## Band gap on the k-point mesh and formation energy of crystals of space group C2/m

Here we look at 19 crystals of space group C2/m. The table shows their band gap on the k-point mesh and formation energy. We calculated these values with PBE+U, using VASP. A gap below 0.1 eV counts as zero.

| crystal | gap on the k-point mesh (eV) | formation energy (eV/atom) |
|---|---|---|
| KNa7Co2O6 | 1.28 | -1.49 |
| Gd2Fe5B2C2 | 0.00 | -0.19 |
| La4CoO7 | 2.07 | -3.41 |
| NiPbBiO5 | 0.00 | -1.16 |
| Na4V2NiO6 | 1.54 | -1.75 |
| Li3Mn2InO6 | 1.66 | -2.10 |
| Eu2Y6Ir5C12 | 0.00 | -0.30 |
| Gd3Ni7P4 | 0.00 | -0.85 |
| NdGdBiSb3 | 0.00 | -0.72 |
| LiV3CoO8 | 0.95 | -2.16 |
| SrCr2F8 | 2.73 | -3.14 |
| Na3V2SbO6 | 0.69 | -2.10 |
| Rb2Mn6O13 | 0.00 | -1.77 |
| Cs2NaMnF6 | 1.60 | -2.99 |
| CrReO4 | 0.00 | -2.14 |
| CoHg4O5 | 0.00 | -0.66 |
| RbLiMnO2 | 2.02 | -1.84 |
| Li3Mn2AgO6 | 0.94 | -1.85 |
| VFe5O8 | 1.61 | -1.78 |

There is a tendency in the table. Crystals with a larger band gap on the k-point mesh generally show a lower formation energy. It holds for most crystals, but not necessarily for all. The trend has exceptions, and KNa7Co2O6 and CrReO4 are one example. KNa7Co2O6 has a larger band gap on the k-point mesh than CrReO4 (1.28 eV versus 0.00 eV). Still, the formation energy of KNa7Co2O6 is higher (-1.49 eV/atom versus -2.14 eV/atom). Take the 3 crystals that contain gadolinium. Their band gap on the k-point mesh averages 0.00 eV. The other crystals average 1.07 eV.